We begin with a table of 16 crystals of space group Imm2 and their minimum direct gaps. The values come from calculations with HSE06, carried out in VASP 6.6.1. These calculations start from structures that had been relaxed with r2SCAN, not with the method used for the values themselves. The mean atomic mass follows from the formula alone, so it is not among the calculated results.

```
crystal     minimum direct gap (eV)  mean atomic mass (u)
Zn5TeSeS3                      2.20                    63
In3SbAsP                       0.43                    95
AlGaInSb3                      0.91                    96
Ga2InAs2P                      1.32                    73
ZnCdHgS3                       1.69                    79
NaLaTi2O6                      3.52                    35
Sc4Cu4Se7S                     2.44                    64
Al3SbAsP                       1.85                    51
Ga2InSb3                       0.53                   103
Zn3Sn2O5                       3.00                    51
Ga2InSbAs2                     0.35                    88
In3SbP2                        0.68                    88
In5As3P2                       0.71                    86
MgCd2Te3                       2.06                   105
Al2GaB2As5                     1.14                    52
YScAl2O6                       5.63                    28
```

The minimum direct gap of YScAl2O6, 5.63 eV, is the largest in the table, while that of Ga2InSbAs2, 0.35 eV, is the smallest. Crystals with a larger minimum direct gap tend to have a lower mean atomic mass. MgCd2Te3 and In5As3P2 are one example that goes against this tendency. MgCd2Te3 has the larger minimum direct gap (2.06 eV against 0.71 eV), but its mean atomic mass is higher: 105 u against 86 u. Likewise, Sc4Cu4Se7S has a larger minimum direct gap than Al3SbAsP (2.44 eV and 1.85 eV), and still its mean atomic mass is higher, at 64 u for Sc4Cu4Se7S and 51 u for Al3SbAsP. Among the crystals, 3 contain oxygen. Their mean minimum direct gap is 4.05 eV, against 1.25 eV for the other crystals.